The following table collects calculated values of the minimum direct gap, electron affinity and ionisation energy for 6 films with (001) faces that contain oxygen. Each value was obtained with PBE, as implemented in CP2K. The structures were not relaxed at the level used here. They were relaxed beforehand with PBEsol.

```
crystal        crystal structure                     film  minimum direct gap (eV)  electron affinity (eV)  ionisation energy (eV)
SnO2(001)                   Pa-3                    7.7 Å                    0.731                    6.70                     7.4
TiSiO4(001)                 P2/c                    6.7 Å                    1.883                    4.30                     6.0
ZnO(001)               rock salt                    8.5 Å                    2.255                    4.31                     5.1
BaSrSnO4(001)                  –  13 Å, Sr at the surface                    2.496                    1.99                     4.5
HfTiO4(001)                 P2_1                   15.1 Å                    2.588                    1.78                     4.4
SiO2(001)               P4_32_12                    8.8 Å                    3.598                    4.56                     8.1
```

The electron affinity ranges from 1.78 eV for HfTiO4(001) to 6.70 eV for SnO2(001). Where the ionisation energy is higher, the electron affinity is mostly larger too. The tendency does not hold for TiSiO4(001) and ZnO(001): TiSiO4(001) has the higher ionisation energy, 6.0 eV against 5.1 eV, but a smaller electron affinity, 4.30 eV against 4.31 eV.